### Change in volume per atom, gap between filled and empty levels, distance to the site's neighbours and maximum atomic spin moment computed for point defects in crystals that contain oxygen

Using the unnamed code at the r2SCAN+rVV10 level, we obtain the change in volume per atom, gap between filled and empty levels, distance to the site's neighbours and maximum atomic spin moment for 18 point defects in crystals that contain oxygen. The table below summarizes them.

| crystal | crystal structure | defect | change in volume (%) | gap between filled and empty levels (eV) | mean distance to neighbours (Å) | max. spin moment of an atom (μB) |
|---|---|---|---|---|---|---|
| NiO | rock salt | 3.7% Au | 1.508 | 0.0 | 2.291 | 1.702 |
| WO3 | P6/mmm | 11.1% Mn | -1.170 | 0.0 | 1.845 | 2.425 |
| MgAl2O4 | Cmcm | Co-doped, cell of 70 atoms | 0.515 | 1.1 | 1.991 | 2.973 |
| HfSiO4 | I4_1/amd | Cu-doped, cell of 48 atoms | -0.500 | 0.0 | 2.222 | 1.056 |
| SiO2 | Ibam | Ag-doped, cell of 54 atoms | 0.344 | 0.4 | 1.974 | 0.168 |
| NbGaO4 | C2/m | 16.7% Zn | 0.597 | 0.4 | 2.035 | 0.246 |
| Ga4CdO7 | C2/c | Hg-doped, cell of 24 atoms | 2.073 | 0.5 | 2.181 | 0.465 |
| AlBO3 | R-3c | Si-doped, cell of 40 atoms | 1.418 | 0.9 | 1.986 | 0.294 |
| Si2N2O | Cmc2_1 | Au-doped, cell of 40 atoms | 1.301 | 0.8 | 2.046 | 0.266 |
| MgGa2O4 | Imma | Zn-doped, cell of 56 atoms | 0.512 | 0.0 | 1.947 | 0.153 |
| MoO3 | Pnma | 12.5% Mn | -1.464 | 0.7 | 1.737 | 0.787 |
| Al4CO4 | Cmc2_1 | 12.5% Pb | 5.649 | 1.0 | 2.310 | 0.376 |
| NiMoO4 | P2/c | Fe-doped, cell of 24 atoms | 0.676 | 0.0 | 2.034 | 3.716 |
| PbO2 | Pbcn | Al-doped, cell of 24 atoms | -4.098 | 0.0 | 1.939 | 0.474 |
| LiTaO3 | R3c | Ni-doped, cell of 40 atoms | -2.229 | 0.0 | 1.895 | 0.192 |
| ZrSiO4 | I4_1/a | Sb-doped, cell of 48 atoms | 2.899 | 0.5 | 1.955 | 0.179 |
| TiNiO3 | R-3 | Nb-doped, cell of 40 atoms | 1.169 | 0.0 | 2.009 | 1.635 |
| Mg2VO3 | Immm | S-doped, cell of 36 atoms | 4.437 | 2.0 | 2.299 | 2.285 |

The change in volume per atom spans a range from -4.098 % for Al-doped PbO2 to 5.649 % for Al4CO4 with 12.5% Pb. A larger distance to the site's neighbours tends to go with a larger change in volume per atom in this table. One exception concerns Cu-doped HfSiO4 and Sb-doped ZrSiO4: Cu-doped HfSiO4 has the larger distance to the site's neighbours, 2.222 Å compared with 1.955 Å, but its change in volume per atom, -0.500 %, is smaller than the 2.899 % of Sb-doped ZrSiO4. The distance to the site's neighbours hardly separates Zn-doped MgGa2O4 from Al-doped PbO2 (1.947 Å against 1.939 Å), but the change in volume per atom does: 0.512 % for Zn-doped MgGa2O4, -4.098 % for Al-doped PbO2. The 3 crystals that contain aluminium have a mean change in volume per atom of 2.527 %, the others one of 0.404 %.